For 10 crystals that contain caesium, the volume per atom and minimum direct gap given below were calculated with HSE06 using VASP.

```
crystal,volume per atom (Å³),minimum direct gap (eV)
CsPbI3 (Pnma),47.517,3.309
CsNa2Sb (Heusler),32.828,1.333
CsPbI3 (Cmcm),47.746,3.180
Cs3TeF (Pm-3m),40.493,2.954
CsRbS (P4/nmm),40.435,2.830
CsMg4As2P (P4/mmm),26.325,2.015
CsZnAs (P-6m2),30.974,1.126
CsSnI3 (Cmcm),46.339,2.518
CsZnSb (P-6m2),36.962,1.147
Cs2NiBrCl5 (I4mm),31.764,1.853
```

CsPbI3 (Cmcm) has the largest volume per atom in the table, 47.746 Å³, and CsMg4As2P the smallest, 26.325 Å³. A larger volume per atom tends to go with a larger minimum direct gap in this table. For CsZnSb and CsMg4As2P, the volume per atom is 36.962 Å³ and 26.325 Å³, and the minimum direct gap is 1.147 eV and 2.015 eV. Here the crystal with the larger volume per atom has the smaller minimum direct gap, against the tendency. Of the crystals listed, 3 contain iodine. Their mean volume per atom is 47.201 Å³, compared with 34.254 Å³ for the others.